**Computed layer spacing and band gap of sheets that contain selenium**

PBEsol+D3(BJ) calculations in GPAW 26.7.0 gave the layer spacing and band gap listed here for 6 sheets that contain selenium.

```
crystal                             form  layer spacing (Å)  band gap (eV)
BiSbTeSe2        turned 180°, Se over Se             10.522           0.69
In2SeS            turned 180°, S over In              8.050           1.34
Ga2TeSe          turned 180°, Se over Ga              7.950           0.91
Al2SeS                          3 layers              7.860           1.31
GaSe       turned 180°, Se over a hollow              7.699           1.55
Ga2SeS                          2 layers              7.540           1.84
```

The band gap ranged from 0.69 eV for BiSbTeSe2 to 1.84 eV for Ga2SeS. A tendency showed between layer spacing and band gap: as one rose, the other mostly fell. The comparison of In2SeS with Ga2TeSe ran the other way. With 8.050 Å against 7.950 Å, In2SeS had the larger layer spacing, yet its band gap of 1.34 eV was larger than the 0.91 eV of Ga2TeSe.